**Crystals of space group F-43m: bulk modulus, volume per atom and elastic constant C44**

SevenNet-0 calculations in SevenNet supplied the bulk modulus, volume per atom and elastic constant C44 of the 11 crystals of space group F-43m in the following table.

```
crystal     bulk modulus (GPa)  volume per atom (Å³)  C44 (GPa)
Cd4SiSnO8                124.9                 13.35       35.6
Ge5SnN8                  205.8                 10.90      141.4
VMnAlCo                  170.7                 12.16       18.1
BeFeCoSi                 207.7                  9.73       78.0
BaNaHfNbO6               168.1                 13.91       60.9
NbMnAlCo                 188.2                 13.39       75.9
FeCoNi2                  135.1                 10.98      110.9
SiPbO4                    57.3                 25.04       18.1
TaMnAlCo                 195.8                 13.35       75.3
TiNbRuMo                 214.4                 15.86       26.2
AlCu2Mo                  169.3                 13.51       56.1
```

Down the group the elastic constant C44 does not change in one direction: VMnAlCo 18.1 GPa, NbMnAlCo 75.9 GPa, TaMnAlCo 75.3 GPa. On the whole, the volume per atom is smaller where the elastic constant C44 is higher. BaNaHfNbO6 and VMnAlCo do not fit the pattern. With 60.9 GPa, BaNaHfNbO6 has a higher elastic constant C44 than VMnAlCo with 18.1 GPa, yet the volume per atom of BaNaHfNbO6 (13.91 Å³) is larger than that of VMnAlCo (12.16 Å³). Averaged over the 3 crystals that contain oxygen, the elastic constant C44 is 38.2 GPa, against 72.7 GPa for the others.